Calculated values of density of states near the Fermi level, work function and maximum atomic spin moment across films with (110) faces

Using r2SCAN as implemented in VASP, we computed the density of states near the Fermi level, work function and maximum atomic spin moment of 11 films with (110) faces. The table below summarizes these values. Before these calculations, the structures had been relaxed with PBE.

| crystal | crystal structure | film | DOS within 0.2 eV of the Fermi level (states/eV per atom) | work function (eV) | max. spin moment of an atom (μB) |
|---|---|---|---|---|---|
| Co2NiIr(110) | Pmmm | 4.2 Å | 1.06 | 5.08 | 2.102 |
| CoNiPt2(110) | Pmmm | 8.7 Å | 0.85 | 5.08 | 2.200 |
| Ta5Fe4Ni6(110) | – | 11 Å, Fe at the surface | 0.73 | 5.03 | 2.508 |
| TiCrN2(110) | P4/mmm | 4.2 Å | 0.37 | 3.29 | 2.995 |
| FeCo(110) | CsCl type | 12.1 Å | 0.37 | 4.87 | 3.106 |
| Fe3Co2Pt(110) | P4/mmm | 3.9 Å | 0.62 | 4.83 | 3.206 |
| FeRu2Si(110) | Heusler | 6.3 Å | 0.71 | 4.64 | 3.274 |
| Fe2NiRu(110) | P4/mmm | 6.3 Å | 0.64 | 4.78 | 3.304 |
| MnFe2Co(110) | P4mm | 4.0 Å | 0.67 | 4.27 | 3.950 |
| MnNiAs(110) | half-Heusler | 4.0 Å | 0.66 | 4.35 | 4.127 |
| SmCd(110) | CsCl type | 5.5 Å | 1.96 | 3.06 | 5.521 |

In general, the work function is smaller where the maximum atomic spin moment is larger, although the trend is not strict. The trend does not hold for Fe2NiRu(110) and TiCrN2(110). Although the maximum atomic spin moment of Fe2NiRu(110), 3.304 μB, is larger than that of TiCrN2(110), 2.995 μB, its work function is larger, at 4.78 eV against 3.29 eV. The values of the maximum atomic spin moment span from 2.102 μB, found for Co2NiIr(110), to 5.521 μB, found for SmCd(110).